For 15 crystals that contain cerium, the band gap and mean nearest-neighbour distance were calculated in CP2K 2026.2 with PBE. The results are tabulated here. The mean atomic mass requires no calculation beyond the formula.

```
crystal       structure  mean atomic mass (u)  band gap (eV)  mean nearest-neighbour distance (Å)
Ce2ZrO6           P-3m1                  51.9           1.72                                 2.27
CeSO       half-Heusler                  62.7           0.34                                 2.66
CeFeCoGe2         I-4m2                  80.0           0.00                                 2.51
Ce2ZrO6            Immm                  51.9           2.01                                 2.26
Ce3HfO8          P4/mmm                  60.6           1.85                                 2.31
CeRh2P2          P4/nmm                  81.6           0.00                                 2.54
Ce3ZrO8          P4/mmm                  53.3           1.87                                 2.32
CeO2           fluorite                  57.4           1.85                                 2.37
CeHfO4           P4/mmm                  63.8           1.90                                 2.25
CeRu2Si2         I4/mmm                  79.7           0.00                                 2.56
CeCo2Si2         I4/mmm                  62.8           0.00                                 2.45
CeYCo4Si4          C2/m                  57.7           0.00                                 2.43
CeZr3        Cu3Au type                 103.4           0.00                                 3.28
CePdBi     half-Heusler                 151.8           0.18                                 3.01
Ce2ZrO6          I4/mmm                  51.9           1.96                                 2.30
```

The mean band gap is 1.69 eV among the 8 crystals that contain oxygen and 0.03 eV among the others. Where the band gap is larger, the mean nearest-neighbour distance is usually smaller. CeSO has a larger band gap than CeYCo4Si4 (0.34 eV against 0.00 eV). Its mean nearest-neighbour distance is nevertheless larger: 2.66 Å against 2.43 Å.